### Change in volume per atom and distance to the site's neighbours of point defects in crystals that contain sulfur

Using UPET 0.3.1 at the PET-OMat-S+D3(BJ) level, we calculated the change in volume per atom and distance to the site's neighbours of 7 point defects in crystals that contain sulfur. The values are listed below.

| crystal | crystal structure | defect | change in volume (%) | mean distance to neighbours (Å) |
|---|---|---|---|---|
| BaS | I4/mmm | 6.25% Sb, +1% biaxial strain in the (001) plane | 0.974 | 3.3289 |
| Cd2SeS | P3m1 | 25% Cl | 3.702 | 2.7974 |
| MoS2 | P6_3/mmc | Cl-doped, +3.6% biaxial strain in the (0001) plane, cell of 24 atoms | 0.310 | 2.5039 |
| W2Mo3Se7S3 | Cm | Cl-doped, cell of 30 atoms | 0.468 | 2.4692 |
| W2SeS3 | P3m1 | 16.7% P | -0.489 | 2.4306 |
| Ga2In2Se3S | P3m1 | 16.7% As | -0.495 | 2.4095 |
| Se2S7 | P1 | 25% As | -0.669 | 2.2752 |

On the whole, the change in volume per atom is larger where the distance to the site's neighbours is larger. The trend does not hold everywhere. Compare BaS with 6.25% Sb and Cd2SeS with 25% Cl, with a distance to the site's neighbours of 3.3289 Å and 2.7974 Å respectively. Although BaS with 6.25% Sb has the larger distance to the site's neighbours, its change in volume per atom of 0.974 % is smaller than the 3.702 % found for Cd2SeS with 25% Cl. The distance to the site's neighbours ranges from 2.2752 Å for Se2S7 with 25% As to 3.3289 Å for BaS with 6.25% Sb.